Computed net spin moment per atom, degree of spin polarisation near the Fermi level and density of states near the Fermi level of selected crystals that contain barium

For 18 crystals that contain barium, the net spin moment per atom, degree of spin polarisation near the Fermi level and density of states near the Fermi level were computed with r2SCAN, using VASP. The results are given in the table. Before these calculations, the structures were relaxed with a different method, PBE.

| crystal | structure | net moment per atom (μB) | degree of spin polarisation (%) | DOS within 0.2 eV of the Fermi level (states/eV per atom) |
|---|---|---|---|---|
| BaSrCrBiSe6 | F-43m | 0.30 | 26 | 0.78 |
| Ba2MnNiO6 | P4/mmm | 0.48 | 4 | 0.73 |
| BaSrDySbO6 | F-43m | 0.50 | 100 | 0.67 |
| BaSrCoNiO5 | Pmmm | 0.50 | 86 | 0.64 |
| BaMnIrAs2 | I-4m2 | 0.62 | 40 | 0.58 |
| BaCoCO2 | P4/mmm | 0.09 | 47 | 0.51 |
| Ba2MnCoO6 | P4/mmm | 0.70 | 57 | 0.49 |
| Ba2CuS3 | P-6 | 0.17 | 82 | 0.48 |
| Ba2VNiO6 | P4/mmm | 0.16 | 56 | 0.32 |
| Ba2ZrRuO6 | Fm-3m | 0.20 | 100 | 0.27 |
| BaSrHfRuO6 | F-43m | 0.20 | 100 | 0.27 |
| BaSrTiRuO6 | F-43m | 0.20 | 100 | 0.22 |
| BaSrRuPbO6 | I-4 | 0.25 | 5 | 0.19 |
| Ba3NiP2O | P4/mmm | 0.27 | 19 | 0.19 |
| Ba2ZrFeO6 | Fm-3m | 0.40 | 100 | 0.16 |
| BaFe2PbO6 | P4/mmm | 0.79 | 64 | 0.14 |
| Ba2NbFeO6 | P4/mmm | 0.47 | 57 | 0.14 |
| Ba2NbFeO6 | Pmm2 | 0.47 | 63 | 0.14 |

We see no clear trend connecting the density of states near the Fermi level to the degree of spin polarisation near the Fermi level here. Averaged over the 3 crystals that contain manganese, the degree of spin polarisation near the Fermi level is 34 %. For the remaining crystals the mean is 67 %.